Longitudinal speed of sound and transverse speed of sound in a set of crystals that contain mercury

For 12 crystals that contain mercury, the longitudinal speed of sound and transverse speed of sound were calculated with PBE using VASP, and the results are given below.

```json
[
  {"crystal": "Zn3HgSeS3 (P3m1)", "longitudinal speed of sound (km/s)": 4.20, "transverse speed of sound (km/s)": 2.171},
  {"crystal": "LiMg2Hg (Heusler)", "longitudinal speed of sound (km/s)": 3.82, "transverse speed of sound (km/s)": 2.240},
  {"crystal": "Zn4HgTeSe4 (Imm2)", "longitudinal speed of sound (km/s)": 3.74, "transverse speed of sound (km/s)": 1.977},
  {"crystal": "MgHg2N2 (P-3m1)", "longitudinal speed of sound (km/s)": 3.61, "transverse speed of sound (km/s)": 1.770},
  {"crystal": "Cd2HgSe2S (I-4m2)", "longitudinal speed of sound (km/s)": 3.36, "transverse speed of sound (km/s)": 1.588},
  {"crystal": "LiHgO (P4/mmm)", "longitudinal speed of sound (km/s)": 3.33, "transverse speed of sound (km/s)": 1.734},
  {"crystal": "Zn3Hg3Te2Se3S (P31m)", "longitudinal speed of sound (km/s)": 3.27, "transverse speed of sound (km/s)": 1.651},
  {"crystal": "Ga2HgSe4 (I-4)", "longitudinal speed of sound (km/s)": 3.12, "transverse speed of sound (km/s)": 1.789},
  {"crystal": "LuHg (CsCl type)", "longitudinal speed of sound (km/s)": 2.92, "transverse speed of sound (km/s)": 1.500},
  {"crystal": "HgCdTe2 (R3m)", "longitudinal speed of sound (km/s)": 2.84, "transverse speed of sound (km/s)": 1.421},
  {"crystal": "CdHg3Te2Se2 (Cmm2)", "longitudinal speed of sound (km/s)": 2.82, "transverse speed of sound (km/s)": 1.363},
  {"crystal": "CdHg4Te5 (I-4m2)", "longitudinal speed of sound (km/s)": 2.71, "transverse speed of sound (km/s)": 1.358}
]
```

Zn3HgSeS3 has the highest longitudinal speed of sound in the table, 4.20 km/s, and CdHg4Te5 has the lowest, 2.71 km/s. As a tendency, the longitudinal speed of sound increases with the transverse speed of sound, so crystals with a higher transverse speed of sound mostly show a higher longitudinal speed of sound. Ga2HgSe4 and Cd2HgSe2S break the pattern. The transverse speed of sound is 1.789 km/s for Ga2HgSe4 and 1.588 km/s for Cd2HgSe2S, yet the longitudinal speed of sound of Ga2HgSe4, 3.12 km/s, is lower than the 3.36 km/s of Cd2HgSe2S. The 4 crystals that contain cadmium have a mean longitudinal speed of sound of 2.93 km/s, while the others have one of 3.50 km/s.